The table lists the formation energy, effective electron mass and band gap of 8 crystals of space group P4/mmm that contain oxygen, calculated with r2SCAN in VASP 6.6.1.

| crystal | formation energy (eV/atom) | electron mass (mₑ) | band gap (eV) |
|---|---|---|---|
| NaTaSO2 | −2.2871 | 0.31 | 1.7 |
| LiHf2AlO6 | −2.6063 | 0.33 | 0.4 |
| Mg2ScNbO6 | −2.6696 | 0.34 | 1.7 |
| Sr2CaHf3O9 | −3.6750 | 0.50 | 4.3 |
| LaLuAl2O6 | −3.5713 | 0.51 | 3.7 |
| BaSr2Zr3O9 | −3.6150 | 0.52 | 3.8 |
| SrCaTi2O6 | −3.4597 | 0.60 | 2.3 |
| NaSr2AuO4 | −2.0357 | 0.67 | 1.8 |

The band gap and the formation energy tend to move in opposite directions: where the band gap is larger, the formation energy is usually lower. NaSr2AuO4 and LiHf2AlO6 break the pattern. NaSr2AuO4 has the larger band gap, 1.8 eV to 0.4 eV, but its formation energy is higher, −2.0357 eV/atom to −2.6063 eV/atom. The highest formation energy in the table belongs to NaSr2AuO4 (−2.0357 eV/atom), the lowest to Sr2CaHf3O9 (−3.6750 eV/atom).